For 6 sheets that contain iodine, we calculated the electron affinity and band gap with r2SCAN, using VASP, and the results are collected in the table below. Before these calculations, the structures had been relaxed with PBE+D3(BJ).

```
crystal,form,electron affinity (eV),band gap (eV)
InAgI4,2 layers,5.0,0.846
AsI3,4 layers,4.1,2.220
HfIN,2 layers,4.0,1.217
CdI2,"parallel, I over a deeper I",3.8,2.797
MnPbI2Cl2,2 layers,3.5,2.899
MgIBr,single layer,2.2,4.305
```

The band gap and the electron affinity largely run against each other, so a larger band gap mostly comes with a smaller electron affinity. An exception is AsI3: its band gap is larger than that of HfIN (2.220 eV against 1.217 eV), yet its electron affinity is larger (4.1 eV against 4.0 eV). The largest electron affinity in the table belongs to InAgI4 (5.0 eV), and the smallest belongs to MgIBr (2.2 eV).